**Computed work function and density of states near the Fermi level of single layers**

The table below lists the work function and density of states near the Fermi level of 11 single layers. I calculated all values with PBE+D3(BJ) in GPAW.

| crystal | work function (eV) | DOS within 0.2 eV of the Fermi level (states/eV per atom) |
|---|---|---|
| Hf3Te2Se3S | 4.90 | 0.161 |
| ZrSnSe3S | 5.85 | 0.179 |
| YCBr | 4.54 | 0.267 |
| La2PI2 | 4.30 | 0.367 |
| ReMoSe2S2 | 4.33 | 0.482 |
| TiMoSe4 | 5.56 | 0.549 |
| NbIN | 3.66 | 0.572 |
| ZrMo2S6 | 5.97 | 0.576 |
| VAlTe4 | 4.90 | 0.596 |
| NbO2 | 7.04 | 0.781 |
| IrTe2 | 4.88 | 0.850 |

The density of states near the Fermi level ranges from 0.161 states/eV per atom for Hf3Te2Se3S to 0.850 states/eV per atom for IrTe2. If I sort the crystals by work function, the densities of states near the Fermi level show no clear pattern along the list. A similar work function does not guarantee a similar density of states near the Fermi level. Hf3Te2Se3S has 4.90 eV and IrTe2 has 4.88 eV, but their densities of states near the Fermi level are 0.161 states/eV per atom and 0.850 states/eV per atom.